## Crystals of space group Pmm2 and their minimum optical phonon frequency, volume per atom and transverse speed of sound

For 12 crystals of space group Pmm2, the minimum optical phonon frequency, volume per atom and transverse speed of sound given below were obtained from Stillinger-Weber calculations carried out in LAMMPS.

```
crystal      min. optical phonon at Γ (cm⁻¹)  volume per atom (Å³)  transverse speed of sound (km/s)
ZnHgTeSe                                  79                 28.01                              1.71
Zn2Cd2SeS3                                71                 22.93                              2.63
Zn4TeSeS2                                 64                 22.84                              2.49
Cd2Hg2SeS3                                57                 25.68                              2.15
Cd8Te7Se                                  50                 33.15                              1.89
Cd3HgTe2Se2                               47                 30.76                              1.85
Zn6Te2SeS3                                43                 23.31                              2.52
Hg4TeSe3                                  42                 29.46                              1.45
ZnCdHg2Te4                                41                 32.34                              1.56
Hg4Te2SeS                                 41                 29.93                              1.41
Hg4Te3S                                   40                 31.25                              1.37
Hg8Te7Se                                  36                 32.96                              1.35
```

Volume per atom and transverse speed of sound are negatively correlated in this set: crystals whose volume per atom is larger mostly have a lower transverse speed of sound. The trend does not hold for Cd8Te7Se and Hg4Te2SeS. Although the volume per atom of Cd8Te7Se, 33.15 Å³, is larger than that of Hg4Te2SeS, 29.93 Å³, the transverse speed of sound of Cd8Te7Se (1.89 km/s) is higher than that of Hg4Te2SeS (1.41 km/s).